## Computed effective electron mass, effective hole mass and minimum direct gap of selected crystals that contain magnesium

The effective electron mass, effective hole mass and minimum direct gap of 9 crystals that contain magnesium were calculated with LDA, using GPAW, and are collected in the table. Geometries were taken from a prior relaxation with PBEsol.

| crystal | electron mass (mₑ) | hole mass (mₑ) | minimum direct gap (eV) |
|---|---|---|---|
| Mg3P2 (P-3m1) | 0.33 | 0.3 | 1.68 |
| BaMg2Sb2 (P-3m1) | 0.31 | 0.2 | 1.46 |
| MgZnSe2 (Pmn2_1) | 0.13 | 0.3 | 1.69 |
| Mg4SiSnO8 (P3m1) | 0.42 | 3.3 | 2.90 |
| MgScSe2I (I-4m2) | 0.59 | 1.2 | 1.54 |
| MgGeN2 (R-3m) | 0.39 | 0.7 | 2.72 |
| MgZn3Hg2Te6 (Cm) | 0.04 | 0.1 | 0.30 |
| Mg2ZnCdSe4 (Pm) | 0.11 | 0.3 | 1.21 |
| MgAg2SiTe4 (I-4) | 0.09 | 0.2 | 0.72 |

For the majority of entries, a larger effective hole mass is accompanied by a larger minimum direct gap. MgScSe2I and MgZnSe2 run counter to this trend. The effective hole mass is 1.2 mₑ for MgScSe2I and 0.3 mₑ for MgZnSe2, whereas the minimum direct gap is 1.54 eV and 1.69 eV, so that the minimum direct gap of MgScSe2I is smaller despite its larger effective hole mass. The mean minimum direct gap is 1.07 eV among the 3 crystals that contain zinc and 1.84 eV among the remainder. The minimum direct gap of Mg4SiSnO8, 2.90 eV, is the largest minimum direct gap in the set. At the other end lies MgZn3Hg2Te6, with 0.30 eV.